## Calculated density and lattice parameter a of crystals of space group R-3m that contain nitrogen

For 6 crystals of space group R-3m that contain nitrogen, the density and lattice parameter a were calculated with LAK in VASP and are given below.

```
crystal  density (g/cm³)  a (Å)
Sr2N                 3.4  3.868
ZrTi6N7              5.6  3.061
TiVN2                5.6  2.982
Zr4C3N               6.6  3.339
GaInN2               7.8  3.166
ZrHgN2               9.4  3.391
```

Of all entries, the density is highest for ZrHgN2, at 9.4 g/cm³, and lowest for Sr2N, at 3.4 g/cm³. No systematic dependence of the lattice parameter a on the density is apparent.